Results for crystals that contain zirconium: volumes per atom

This table collects the volumes per atom of 7 crystals that contain zirconium. The values come from BLYP calculations carried out in VASP. Mean atomic masses are taken from the formulas, not from the calculations.

```
crystal          volume per atom (Å³)  mean atomic mass (u)
Zr3Ge (Fm-3m)                   21.39                  86.6
ZrS (rock salt)                 18.92                  61.6
ZrN (rock salt)                 12.57                  52.6
ZrB (rock salt)                 15.30                  51.0
ZrB (P4/mmm)                    18.22                  51.0
ZrO2 (fluorite)                 11.51                  41.1
ZrO2 (P4_2/nmc)                 11.99                  41.1
```

Of all entries, Zr3Ge has the largest volume per atom, at 21.39 Å³. ZrO2 (fluorite) has the smallest, at 11.51 Å³. A higher mean atomic mass generally goes with a larger volume per atom. Compare ZrN and ZrB (P4/mmm). The mean atomic mass is higher for ZrN (52.6 u) than for ZrB (P4/mmm) (51.0 u), while the volume per atom is smaller for ZrN (12.57 Å³) than for ZrB (P4/mmm) (18.22 Å³).